**Crystals that contain zirconium, calculated formation energy, mean nearest-neighbour distance and minimum direct gap**

The table lists formation energy, mean nearest-neighbour distance and minimum direct gap for 9 crystals that contain zirconium, calculated with LDA in VASP. Unlike the other columns, the mean atomic mass comes from the formula alone.

```json
[
  {"crystal": "ZrHf2Si2SnO12 (C2)", "formation energy (eV/atom)": -3.0342, "mean nearest-neighbour distance (Å)": 1.753, "mean atomic mass (u)": 45, "minimum direct gap (eV)": 3.84},
  {"crystal": "Ca2ZrHfO6 (P4/mmm)", "formation energy (eV/atom)": -3.5733, "mean nearest-neighbour distance (Å)": 2.187, "mean atomic mass (u)": 45, "minimum direct gap (eV)": 3.62},
  {"crystal": "Ba4Zr3HfO12 (Im-3m)", "formation energy (eV/atom)": -3.7208, "mean nearest-neighbour distance (Å)": 2.244, "mean atomic mass (u)": 60, "minimum direct gap (eV)": 3.27},
  {"crystal": "Ba2ZrTiO6 (Pmm2)", "formation energy (eV/atom)": -3.6371, "mean nearest-neighbour distance (Å)": 2.126, "mean atomic mass (u)": 51, "minimum direct gap (eV)": 2.63},
  {"crystal": "Sr2ZrTiO6 (Fm-3m)", "formation energy (eV/atom)": -3.6278, "mean nearest-neighbour distance (Å)": 2.120, "mean atomic mass (u)": 41, "minimum direct gap (eV)": 2.40},
  {"crystal": "Zr2TiSiO8 (Pmm2)", "formation energy (eV/atom)": -3.3170, "mean nearest-neighbour distance (Å)": 1.881, "mean atomic mass (u)": 32, "minimum direct gap (eV)": 2.28},
  {"crystal": "ZrTi2Pb3O9 (Pmm2)", "formation energy (eV/atom)": -2.7211, "mean nearest-neighbour distance (Å)": 2.012, "mean atomic mass (u)": 64, "minimum direct gap (eV)": 2.17},
  {"crystal": "ZrHf2SiO8 (Pmm2)", "formation energy (eV/atom)": -3.4536, "mean nearest-neighbour distance (Å)": 1.970, "mean atomic mass (u)": 50, "minimum direct gap (eV)": 1.89},
  {"crystal": "Zr2TiO6 (Immm)", "formation energy (eV/atom)": -3.6265, "mean nearest-neighbour distance (Å)": 2.099, "mean atomic mass (u)": 36, "minimum direct gap (eV)": 1.82}
]
```

The formation energy and the mean nearest-neighbour distance largely run against each other: a higher formation energy usually comes with a smaller mean nearest-neighbour distance. One exception is Ca2ZrHfO6 compared with Sr2ZrTiO6: its formation energy is higher (-3.5733 eV/atom against -3.6278 eV/atom), but its mean nearest-neighbour distance is larger (2.187 Å against 2.120 Å). The tendency also fails for ZrTi2Pb3O9 and Zr2TiSiO8. With formation energy values of -2.7211 eV/atom and -3.3170 eV/atom, ZrTi2Pb3O9 has the higher formation energy, yet its mean nearest-neighbour distance, 2.012 Å, is larger than that of Zr2TiSiO8, 1.881 Å. ZrTi2Pb3O9 has the highest formation energy in the table, -2.7211 eV/atom. The lowest formation energy, -3.7208 eV/atom, belongs to Ba4Zr3HfO12.